The table below lists the calculated maximum gap near the Fermi level, distance to the site's neighbours and change in volume per atom of 17 point defects in crystals that contain oxygen, obtained with LDA in VASP 6.6.1.

```
crystal     crystal structure                      defect  max. gap near the Fermi level (eV)  mean distance to neighbours (Å)  change in volume (%)
Mg2ZnO3                  P2/m                      25% In                                 2.2                             2.21                 5.375
LiAsO3                    R-3                      25% Zn                                 2.6                             2.01                 4.672
Mg3ZnO4                  R-3m                      25% Al                                 1.1                             1.99                 4.583
ScAl2GaO6                  R3  Sn-doped, cell of 40 atoms                                 3.4                             2.19                 2.689
SiO2                   rutile  Ge-doped, cell of 24 atoms                                 4.7                             1.85                 2.340
TiSiO4                   Cmmm  Ta-doped, cell of 24 atoms                                 1.1                             1.96                 1.908
WMoO6                    P4mm  Nb-doped, cell of 32 atoms                                 0.4                             1.96                 0.962
Al2O3                    R-3c  Ga-doped, cell of 40 atoms                                 6.0                             1.97                 0.815
Zn2GeSnO6                  R3  Ga-doped, cell of 40 atoms                                 1.7                             1.93                 0.591
Mg2AlGa3O8               Imm2  Si-doped, cell of 28 atoms                                 3.1                             1.82                 0.078
MgZn4CdO6                P3m1   N-doped, cell of 36 atoms                                 0.5                             1.94                 0.000
Ba3W2O9                  R-3c  Pb-doped, cell of 28 atoms                                 3.3                             2.89                −0.413
NbBO4                I4_1/amd  Ti-doped, cell of 36 atoms                                 2.8                             2.05                −0.576
Li2HfO3                  C2/m                    16.7% Nb                                 3.3                             2.03                −0.580
Ba2ScNbO6               Fm-3m  La-doped, cell of 30 atoms                                 2.8                             2.80                −1.033
MgZn2CdO4                  Pm  Ga-doped, cell of 32 atoms                                 0.8                             1.87                −1.592
Hf2SiSnO8               I-4m2  Ge-doped, cell of 48 atoms                                 3.6                             1.73                −1.599
```

We find no consistent pattern linking the change in volume per atom to the distance to the site's neighbours in this table. Of all entries, Mg2ZnO3 with 25% In shows the largest change in volume per atom, 5.375 %, and Ge-doped Hf2SiSnO8 the smallest, −1.599 %.